Calculated maximum atomic spin moment, transverse speed of sound and lattice parameter a of crystals of the CsCl type

Calculated values of maximum atomic spin moment, transverse speed of sound and lattice parameter a are given for 10 crystals of the CsCl type. All calculations were carried out in VASP at the PBEsol level.

```
crystal  max. spin moment of an atom (μB)  transverse speed of sound (km/s)  a (Å)
LiGd                                7.005                             1.752   3.69
GdZn                                6.940                             1.836   3.54
GdCu                                6.825                             1.903   3.45
MnRh                                3.381                             3.123   2.99
FeRh                                3.134                             2.921   2.96
MnCo                                2.733                             3.650   2.81
ErZn                                2.435                             1.957   3.51
MnFe                                1.622                             3.608   2.77
CoSn                                0.631                             1.335   3.10
HfCu                                0.000                             1.542   3.19
```

An inverse relation between lattice parameter a and transverse speed of sound is observed: a larger lattice parameter a mostly goes with a lower transverse speed of sound. Compare GdZn and CoSn: the lattice parameter a is larger for GdZn (3.54 Å against 3.10 Å), whereas the transverse speed of sound of GdZn is higher (1.836 km/s against 1.335 km/s). This does not follow the tendency. For ErZn and HfCu, the tendency is not followed either. ErZn is found to have the larger lattice parameter a of the two (3.51 Å and 3.19 Å, respectively), whereas the transverse speed of sound calculated for ErZn (1.957 km/s) is higher than that calculated for HfCu (1.542 km/s). Of the crystals listed, MnCo has the highest transverse speed of sound, 3.650 km/s, and CoSn has the lowest transverse speed of sound, 1.335 km/s.